Densities of states near the Fermi level of crystals of space group I4mm

This table holds calculated densities of states near the Fermi level for 18 crystals of space group I4mm. The method is SCAN, the program VASP 6.6.1. These calculations use structures previously relaxed with PBEsol. The mean atomic mass is not a calculated result but follows from the formula.

| crystal | mean atomic mass (u) | DOS within 0.2 eV of the Fermi level (states/eV per atom) |
|---|---|---|
| CoNiRu | 72.9 | 0.972 |
| HfNb2V2N5 | 53.6 | 0.538 |
| Hf2VCN2 | 74.7 | 0.520 |
| SrRhPbO4 | 66.0 | 0.498 |
| Ti2Nb2VN5 | 40.3 | 0.491 |
| TaNbSe5 | 95.5 | 0.482 |
| ZrTiMoN3 | 46.2 | 0.450 |
| AlNiCu | 49.7 | 0.429 |
| TaSbSe5 | 99.7 | 0.420 |
| TaSbS5 | 66.1 | 0.415 |
| Ti2VC2N | 30.8 | 0.406 |
| Zr2HfNb2N5 | 61.7 | 0.338 |
| HfTaNbN3 | 82.4 | 0.335 |
| HfTa2Nb2N5 | 79.6 | 0.333 |
| Ti2TaC2N | 52.5 | 0.325 |
| Ti2CrC2N | 31.0 | 0.296 |
| Hf2NbCN2 | 81.7 | 0.283 |
| WSiGe | 94.9 | 0.103 |

The density of states near the Fermi level ranges from 0.103 states/eV per atom for WSiGe to 0.972 states/eV per atom for CoNiRu. Across this table, mean atomic mass and density of states near the Fermi level are not clearly related. For Ti2Nb2VN5, density of states near the Fermi level 0.491 states/eV per atom and mean atomic mass 40.3 u, for TaNbSe5, 0.482 states/eV per atom and 95.5 u: close in density of states near the Fermi level, clearly apart in mean atomic mass.